We calculated the mean nearest-neighbour distance and density of states near the Fermi level of 12 crystals that contain hafnium. The calculations used PBE and were run in CP2K.

```
crystal             mean nearest-neighbour distance (Å)  DOS within 0.2 eV of the Fermi level (states/eV per atom)
HfSi4Ge2C3 (I-4m2)                                2.056                                                      0.279
Hf2Nb2SiN5 (Immm)                                 2.131                                                      0.366
HfTi2TaN4 (I-4m2)                                 2.168                                                      0.424
HfNbWN3 (Imm2)                                    2.169                                                      0.331
Hf2TiN3 (P-3m1)                                   2.212                                                      0.345
HfTa3C4 (Pm-3m)                                   2.249                                                      0.280
HfNiSiGe (Pm)                                     2.475                                                      0.541
Hf2NbVSi4 (Pmmm)                                  2.631                                                      0.578
HfNbSi2Ge2 (C2)                                   2.648                                                      0.287
ZrHfTi2Si4 (Pmmm)                                 2.691                                                      0.544
Hf2V2WMo (C2/m)                                   2.771                                                      1.156
ZrHf2Al (Pmm2)                                    3.052                                                      0.894
```

As a tendency, the mean nearest-neighbour distance is larger in crystals whose density of states near the Fermi level is higher. Compare Hf2Nb2SiN5 with HfTa3C4. The density of states near the Fermi level is 0.366 states/eV per atom for Hf2Nb2SiN5 and 0.280 states/eV per atom for HfTa3C4. The mean nearest-neighbour distance is 2.131 Å for Hf2Nb2SiN5 and 2.249 Å for HfTa3C4, so it is smaller for the crystal with the higher density of states near the Fermi level. Of all crystals in the table, ZrHf2Al has the largest mean nearest-neighbour distance and HfSi4Ge2C3 the smallest.